Volumes per atom of crystals that contain silver

We calculated the volumes per atom of 11 crystals that contain silver with SevenNet-l3i5+D3(BJ), using SevenNet. The table collects the results. The mean atomic mass is read off the formula. It is not an output of the calculations. Whether all of these crystals can be made is not something these calculations show. Some are known only on paper.

| crystal | structure | volume per atom (Å³) | mean atomic mass (u) |
|---|---|---|---|
| Ag2CO3 | P2_1/m | 12.6 | 45.96 |
| ScAgO2 | R3m | 13.2 | 46.21 |
| LiAg3O2 | Ibam | 14.0 | 60.42 |
| CuAgCl2 | P3m1 | 21.8 | 60.58 |
| AgBiO2 | R-3m | 18.5 | 87.21 |
| Ag2Bi2TeSCl4 | Amm2 | 25.0 | 93.52 |
| InCdAgSe3 | Cm | 28.1 | 95.34 |
| AgBiPCl | Pmn2_1 | 22.9 | 95.82 |
| GaAgTeSe | I2_12_12_1 | 27.4 | 96.04 |
| BaAgAs | P6_3/mmc | 27.4 | 106.71 |
| GaAgTe2 | I-42d | 30.2 | 108.20 |

The volume per atom ranges from 12.6 Å³ for Ag2CO3 up to 30.2 Å³ for GaAgTe2. Crystals with a larger volume per atom mostly have a higher mean atomic mass too. GaAgTeSe and InCdAgSe3 are one counterexample. The volume per atom of InCdAgSe3 (28.1 Å³) is larger than that of GaAgTeSe (27.4 Å³), but the mean atomic mass of InCdAgSe3 (95.34 u) is lower than that of GaAgTeSe (96.04 u). Split the table: 4 crystals contain oxygen. Their mean volume per atom is 14.6 Å³, against 26.1 Å³ for the rest.